## Calculated mean nearest-neighbour distance, electron affinity, band gap and ionisation energy of films with (001) faces that contain tellurium

The following table holds calculated values of the mean nearest-neighbour distance, electron affinity, band gap and ionisation energy for 10 films with (001) faces that contain tellurium. The calculations were done with r2SCAN in VASP.

```
crystal,crystal structure,film,mean nearest-neighbour distance (Å),electron affinity (eV),band gap (eV),ionisation energy (eV)
AuTeI(001),P2_1/c,10.7 Å,2.64,4.939,1.26,6.20
BaTeO3(001),P2_1/m,13.5 Å,2.05,2.300,3.03,5.33
Pb4TeSe2S(001),C2/m,21.3 Å,2.91,4.311,0.93,5.24
MgTe(001),rock salt,17.9 Å,2.90,4.088,1.07,5.16
RuTe2(001),Pa-3,6.4 Å,2.57,4.378,0.57,4.95
PbTe(001),rock salt,16.1 Å,3.14,3.585,1.17,4.76
SrTe(001),–,"13 Å, Sr at the surface",3.32,2.465,2.28,4.74
BaSrTe2(001),–,"13 Å, Ba at the surface",3.35,2.231,1.96,4.19
SnTe(001),rock salt,6.3 Å,2.90,3.243,0.84,4.08
KNaTe(001),Pnma,18.5 Å,3.21,1.248,2.41,3.66
```

Where the band gap is larger, the electron affinity is mostly smaller. Against this tendency, AuTeI(001) has a larger band gap than SnTe(001) (1.26 eV against 0.84 eV) and still a larger electron affinity (4.939 eV against 3.243 eV).